## Layer spacing, energy above the bulk and mean nearest-neighbour distance for a set of sheets that contain bismuth

I run PET-MAD-S 1.6+D3(BJ) calculations in UPET 0.3.1 for 11 sheets that contain bismuth, and the table shows the resulting layer spacing, energy above the bulk and mean nearest-neighbour distance.

| crystal | form | layer spacing (Å) | energy above the bulk (J/m²) | mean nearest-neighbour distance (Å) |
|---|---|---|---|---|
| AgBiP2Se6 | 4 layers | 6.686 | 0.3 | 2.33 |
| Bi2Sb4Te3Se6 | 2 layers | 9.825 | 0.3 | 2.86 |
| BiSbTe3 | 2 layers | 10.569 | 0.4 | 3.05 |
| AgBiPCl | 2 layers | 7.199 | 0.9 | 2.65 |
| AgBiAsCl | 2 layers | 7.309 | 0.8 | 2.69 |
| Bi2Te2Se | 2 layers | 10.213 | 0.4 | 3.01 |
| BiSb3Te5Se | 2 layers | 10.410 | 0.3 | 2.98 |
| ZnBi2Se4 | 2 layers | 12.763 | 0.4 | 2.77 |
| Bi2BrClO2 | 2 layers | 7.839 | 0.4 | 2.58 |
| GeBiTe3 | 2 layers | 7.296 | 0.3 | 2.67 |
| GeSnBi4Se8 | 2 layers | 13.413 | 0.4 | 2.82 |

On the whole, the mean nearest-neighbour distance rises with the layer spacing: where the layer spacing is larger, the mean nearest-neighbour distance tends to be larger too. Compare ZnBi2Se4 with Bi2Te2Se. The layer spacing is 12.763 Å for ZnBi2Se4 and 10.213 Å for Bi2Te2Se. The mean nearest-neighbour distance is 2.77 Å and 3.01 Å. So ZnBi2Se4 has the larger layer spacing and yet the smaller mean nearest-neighbour distance. AgBiP2Se6 has the smallest mean nearest-neighbour distance, 2.33 Å, and BiSbTe3 the largest, 3.05 Å.